### Calculated substitution energy and gap between filled and empty levels of point defects in crystals that contain oxygen

The table lists the substitution energy and gap between filled and empty levels of 15 point defects in crystals that contain oxygen, calculated with r2SCAN in GPAW 26.7.0.

```
crystal    crystal structure                      defect  substitution energy (eV)  gap between filled and empty levels (eV)
Zr3HfO8                 Pmm2  Ti-doped, cell of 24 atoms                     1.580                                     3.860
In2O3                   R-3c  Lu-doped, cell of 30 atoms                    -4.832                                     1.961
Cs3TaO8                I-42m  Cl-doped, cell of 24 atoms                    -0.633                                     1.190
SrCaO2                  R-3m   N-doped, cell of 28 atoms                     5.631                                     1.081
WSnO4                  P2_13  In-doped, cell of 24 atoms                     0.658                                     1.002
LuAl2BiO6                 R3  Sn-doped, cell of 40 atoms                     0.337                                     0.690
Sn2SeO3                 R-3m   P-doped, cell of 24 atoms                     2.324                                     0.567
Na2SO4                  Fddd  Cd-doped, cell of 28 atoms                     3.916                                     0.509
AlInCdO4                Imma   N-doped, cell of 28 atoms                     5.168                                     0.361
SiGeO4                  Cmmm  In-doped, cell of 24 atoms                     3.378                                     0.000
TiGeO4                  Cmmm  In-doped, cell of 24 atoms                     2.219                                     0.000
Ba2TiSnO6              Fm-3m  Ta-doped, cell of 40 atoms                    -3.651                                     0.000
Al2CdSO3                R-3m  In-doped, cell of 28 atoms                     0.423                                     0.000
TaNbO5                  P2/m  Hf-doped, cell of 28 atoms                     0.712                                     0.000
K2NbBiO6               Fm-3m   W-doped, cell of 40 atoms                    -6.441                                     0.000
```

In this table, substitution energy and gap between filled and empty levels show no clear relation. All defects here are neutral. Energies are given for atom exchange with the pure elements.